The table holds calculated band gap and electron affinity. It covers 10 films with (100) faces. The calculations used PBE0@PBE in GPAW 26.7.0. A relaxation with LDA preceded these calculations.

```json
[
  {"crystal": "InHO2(100)", "crystal structure": "Pmn2_1", "film": "8.1 Å", "band gap (eV)": 4.1, "electron affinity (eV)": 3.8},
  {"crystal": "LiAgS(100)", "crystal structure": "Cmcm", "film": "9.0 Å", "band gap (eV)": 3.7, "electron affinity (eV)": 2.5},
  {"crystal": "HfO2(100)", "crystal structure": "P4_2/nmc", "film": "7.0 Å", "band gap (eV)": 6.2, "electron affinity (eV)": 1.0},
  {"crystal": "Ga2InAs3(100)", "crystal structure": "Imm2", "film": "6.1 Å", "band gap (eV)": 1.5, "electron affinity (eV)": 4.2},
  {"crystal": "CO2(100)", "crystal structure": "P4_12_12", "film": "4.0 Å", "band gap (eV)": 7.5, "electron affinity (eV)": 2.1},
  {"crystal": "Li2Bi2Se3S(100)", "crystal structure": "Imm2", "film": "5.6 Å", "band gap (eV)": 2.2, "electron affinity (eV)": 3.3},
  {"crystal": "ZrHfO4(100)", "crystal structure": "Pmmn", "film": "7.1 Å", "band gap (eV)": 6.1, "electron affinity (eV)": 1.1},
  {"crystal": "SiGeO4(100)", "crystal structure": "Pmn2_1", "film": "4.1 Å", "band gap (eV)": 2.9, "electron affinity (eV)": 6.0},
  {"crystal": "HfGeO4(100)", "crystal structure": "Cmmm", "film": "12.9 Å", "band gap (eV)": 3.8, "electron affinity (eV)": 5.7},
  {"crystal": "ZnO(100)", "crystal structure": "P4_2/mnm", "film": "11.1 Å", "band gap (eV)": 3.5, "electron affinity (eV)": 4.0}
]
```

The band gap ranges from 1.5 eV for Ga2InAs3(100) to 7.5 eV for CO2(100). As a rule, the electron affinity is smaller where the band gap is larger. The rule is not strict. Compare HfGeO4(100) and Li2Bi2Se3S(100). The band gap of HfGeO4(100) is larger: 3.8 eV against 2.2 eV. But its electron affinity is larger: 5.7 eV against 3.3 eV. Of the crystals listed, 7 contain oxygen. Mean band gap: 4.9 eV. Mean for the remainder: 2.5 eV.